Calculated outward shift of the neighbours, maximum gap near the Fermi level, defect formation energy and maximum shift of a host atom of point defects in crystals that contain lead

The table lists outward shift of the neighbours, maximum gap near the Fermi level, defect formation energy and maximum shift of a host atom for 16 point defects in crystals that contain lead, calculated with PBEsol in the unnamed plane-wave code.

| crystal | crystal structure | defect | mean outward shift of neighbours (Å) | max. gap near the Fermi level (eV) | defect formation energy (eV) | max. shift of a host atom (Å) |
|---|---|---|---|---|---|---|
| Ti3PbO8 | Cmmm | O vacancy (next to 1 Pb and 2 Ti), cell of 23 atoms | -0.04 | 1.598 | 1.5 | 0.870 |
| PbCl2 | Pnma | Cl vacancy (3-fold site), cell of 23 atoms | -0.10 | 2.444 | 3.2 | 0.714 |
| ScNbPb2O6 | Amm2 | O vacancy (next to 1 Nb), cell of 29 atoms | 0.31 | 1.515 | 5.1 | 0.655 |
| ZrTi2Pb3O9 | Cm | Zr-on-Pb antisite (5-fold site), cell of 30 atoms | -0.16 | 2.289 | -2.3 | 0.626 |
| ScTaPb2O6 | Amm2 | O vacancy (next to 1 Ta), cell of 29 atoms | 0.28 | 1.449 | 5.4 | 0.583 |
| K2Ge2Pb2O7 | P-3 | O vacancy (4-fold site), cell of 25 atoms | -0.08 | 2.031 | 3.3 | 0.577 |
| PbTiO3 | P4mm | O vacancy (1-fold site), cell of 29 atoms | 0.42 | 1.279 | 5.0 | 0.544 |
| Mg2SnPbSe4 | Pmm2 | Se vacancy (site 1 of 4), cell of 31 atoms | -0.01 | 0.322 | 2.8 | 0.452 |
| CaMo2PbO8 | I-4 | O vacancy (site 2 of 2), cell of 23 atoms | -0.03 | 1.678 | 4.9 | 0.347 |
| CaHf2PbO6 | Imm2 | O vacancy (site 1 of 3), cell of 39 atoms | 0.11 | 1.893 | 6.0 | 0.334 |
| MgPb5Se4S2 | P-1 | Se-on-Pb antisite (next to 2 S and 4 Se), cell of 36 atoms | 0.00 | 0.419 | 2.0 | 0.318 |
| Pb3Te2S | I4/mmm | Pb vacancy (next to 1 S and 5 Te), cell of 29 atoms | -0.05 | 0.462 | 1.8 | 0.258 |
| Pb4TeS3 | Amm2 | Pb vacancy (site 1 of 3), cell of 31 atoms | 0.00 | 0.281 | 2.1 | 0.209 |
| MgSn2Pb2Se5 | Imm2 | Sn vacancy (site 2 of 2), cell of 29 atoms | 0.09 | 0.238 | 1.0 | 0.183 |
| Pb3TeSeS | P3m1 | Se-on-Pb antisite (next to 3 S and 3 Se), cell of 24 atoms | 0.06 | 0.451 | 2.2 | 0.156 |
| Pb7TeSeS5 | R3m | Se-on-S antisite (site 3 of 5), cell of 42 atoms | 0.06 | 0.239 | 0.1 | 0.062 |

The O vacancy in Ti3PbO8 has the largest maximum shift of a host atom in the table (0.870 Å), and the Se-on-S antisite in Pb7TeSeS5 has the smallest maximum shift of a host atom (0.062 Å). A larger maximum gap near the Fermi level generally goes with a larger maximum shift of a host atom here, though not in every case. The tendency fails for the O vacancy in CaHf2PbO6 compared with the O vacancy in ScTaPb2O6. Its maximum gap near the Fermi level is larger (1.893 eV against 1.449 eV), but its maximum shift of a host atom is smaller (0.334 Å against 0.583 Å). All defects are neutral. Defect energies refer to exchange of atoms with the pure elements.